We calculate the formation energy and net spin moment per atom outside the frozen 4f shells of 10 crystals that contain phosphorus with PBE in VASP, and the following table reports the results.

| crystal | formation energy (eV/atom) | net moment per atom, without frozen 4f (μB) |
|---|---|---|
| Sm3Cr2P3 (Cmcm) | -0.888 | 0.000 |
| Sm2NiPtP2 (Pmc2_1) | -1.271 | 0.000 |
| DyLuNi12P7 (P-6) | -0.778 | 0.000 |
| TbCoIrP2 (P3_221) | -0.951 | 0.000 |
| Pr6Ni6P17 (I-43m) | -0.885 | 0.000 |
| Nd2Fe12P7 (P-6) | -0.673 | 0.046 |
| Tb2Mn3Cu9P7 (Pm) | -0.453 | 0.208 |
| TbCo4P2 (P4_2/mnm) | -0.754 | 0.258 |
| Nd2Mn6Fe6P7 (P-6) | -0.640 | 0.510 |
| Tm2Mn12P7 (P-6) | -0.717 | 0.759 |

- If we separate the 3 crystals that contain manganese from the rest, their mean net spin moment per atom outside the frozen 4f shells is 0.492 μB, against 0.043 μB for the remainder.
- The formation energy and the net spin moment per atom outside the frozen 4f shells largely move together: where the formation energy is higher, the net spin moment per atom outside the frozen 4f shells is usually larger too.
- Tb2Mn3Cu9P7 and Tm2Mn12P7 depart from the trend. With a formation energy of -0.453 eV/atom, Tb2Mn3Cu9P7 exceeds Tm2Mn12P7 (-0.717 eV/atom), yet the net spin moment per atom outside the frozen 4f shells of Tb2Mn3Cu9P7, 0.208 μB, is smaller than that of Tm2Mn12P7, 0.759 μB.
- A comparison of Nd2Fe12P7 with TbCo4P2 gives one more exception. The formation energy is higher for Nd2Fe12P7 (-0.673 eV/atom) than for TbCo4P2 (-0.754 eV/atom), but the net spin moment per atom outside the frozen 4f shells is smaller for Nd2Fe12P7 (0.046 μB) than for TbCo4P2 (0.258 μB).